### Crystals of space group Pm: minimum direct gaps

We run PBE+D3 calculations in CP2K 2026.2 on 7 crystals of space group Pm and collect their minimum direct gaps in the table below. Before these calculations, we relax the crystal structures with a different method, PBEsol. The formula alone fixes the mean atomic mass, so that column needs no calculation.

| crystal | mean atomic mass (u) | minimum direct gap (eV) |
|---|---|---|
| Zn3CdO4 | 46.57 | 0.338 |
| Cd4TeSe2S | 95.91 | 0.466 |
| Mg2Zn2Te3Se | 80.14 | 0.836 |
| SiGe2SnO8 | 35.00 | 1.611 |
| Mg3Zn5Se4S4 | 52.75 | 1.875 |
| K2La2SiC3O12 | 30.61 | 3.460 |
| Si3Ge3N8 | 29.59 | 3.602 |

Si3Ge3N8 has the largest minimum direct gap in the table, 3.602 eV, and Zn3CdO4 has the smallest, 0.338 eV. When the mean atomic mass goes up, the minimum direct gap mostly goes down. Take Mg2Zn2Te3Se and Zn3CdO4. The mean atomic mass of Mg2Zn2Te3Se is higher, 80.14 u against 46.57 u, but its minimum direct gap, 0.836 eV, is larger than that of Zn3CdO4, 0.338 eV. We get a mean minimum direct gap of 2.891 eV for the 3 crystals that contain silicon and 0.879 eV for all the others.